For 9 films that contain oxygen, the table reports the work function and density of states near the Fermi level. All entries come from RPBE calculations that we run in SIESTA. A preceding relaxation with PBEsol provides the crystal structures used here.

| crystal | crystal structure | film | work function (eV) | DOS within 0.2 eV of the Fermi level (states/eV per atom) |
|---|---|---|---|---|
| NaMoO2(11-20) | R-3m | 4.2 Å | 1.86 | 0.6 |
| RuWO4(100) | Cmmm | 13.5 Å | 5.46 | 0.6 |
| RuO2(001) | Pa-3 | 4.8 Å | 4.86 | 0.6 |
| NbVO4(100) | I-4m2 | 7.7 Å | 4.25 | 0.5 |
| Ti2CO(11-20) | R-3m | 7.5 Å | 2.70 | 0.5 |
| VO2(100) | rutile | 9.1 Å | 5.51 | 0.4 |
| TiNbO4(100) | I-4m2 | 3.9 Å | 3.61 | 0.4 |
| TiVO4(010) | Cmmm | 13.0 Å | 5.18 | 0.4 |
| Sr2NbRuO6(100) | I4/m | 11.1 Å | 3.55 | 0.3 |

No systematic connection between work function and density of states near the Fermi level appears in these data.